For 14 crystals of space group P-6m2, the table gives the degree of spin polarisation near the Fermi level and mean nearest-neighbour distance as PBE calculations in the unnamed plane-wave code yield them.

| crystal | degree of spin polarisation (%) | mean nearest-neighbour distance (Å) |
|---|---|---|
| Fe3Mo3Sn2 | 10.92 | 2.618 |
| Ca3VAs2C | 24.50 | 2.594 |
| Sc2Ni2I3N3 | 24.25 | 2.305 |
| Co3Cu5 | 72.04 | 2.320 |
| Al2TlCuO4 | 43.31 | 1.973 |
| Mn3Cr3Ge2 | 2.47 | 2.502 |
| TiCo4Ge | 16.12 | 2.387 |
| TiPbN2 | 46.60 | 2.231 |
| V3Fe3Sn2 | 13.08 | 2.553 |
| Mn2In2N3Cl3 | 66.90 | 2.239 |
| Ca3TiAs2C | 11.20 | 2.628 |
| Sc2CuPbO6 | 31.55 | 2.049 |
| CoPdRu2Si2 | 9.76 | 2.425 |
| Co3Ge2 | 32.11 | 2.336 |

At the top of the range in mean nearest-neighbour distance stands Ca3TiAs2C with 2.628 Å. At the bottom stands Al2TlCuO4 with 1.973 Å. A higher degree of spin polarisation near the Fermi level usually goes with a smaller mean nearest-neighbour distance, although the trend is not strict. Compare Co3Cu5 with Sc2CuPbO6: the degree of spin polarisation near the Fermi level of Co3Cu5, 72.04 %, exceeds that of Sc2CuPbO6, 31.55 %, yet the mean nearest-neighbour distance of Co3Cu5, 2.320 Å, is larger than the 2.049 Å of Sc2CuPbO6. The comparison of Ca3VAs2C with CoPdRu2Si2 gives a further counterexample. Here Ca3VAs2C has the higher degree of spin polarisation near the Fermi level (24.50 % against 9.76 %), and its mean nearest-neighbour distance nonetheless is larger (2.594 Å against 2.425 Å).